**Table of formation energy and lattice parameter a for crystals of space group P-6m2 that contain boron**

For 9 crystals of space group P-6m2 that contain boron, the formation energy and lattice parameter a were calculated with PET-OMat-S in UPET and are given in the table.

| crystal | formation energy (eV/atom) | a (Å) |
|---|---|---|
| Nb4BP2N | -0.836 | 3.32 |
| InBC | 0.409 | 2.85 |
| SiBC | 0.470 | 2.71 |
| OsBC | 0.836 | 2.72 |
| ZnBC | 0.267 | 2.72 |
| GaBC | 0.236 | 2.75 |
| CrWB4 | -0.357 | 2.97 |
| MgBC | 0.001 | 2.86 |
| ScBN2 | -0.153 | 3.33 |

The largest lattice parameter a in the table belongs to ScBN2, at 3.33 Å, and the smallest to SiBC, at 2.71 Å. A larger lattice parameter a mostly goes with a lower formation energy in this table. InBC and ZnBC are one exception to this tendency: InBC has the larger lattice parameter a (2.85 Å against 2.72 Å), yet its formation energy is higher (0.409 eV/atom against 0.267 eV/atom). The mean lattice parameter a is 2.77 Å for the 6 crystals that contain carbon and 3.21 Å for the others.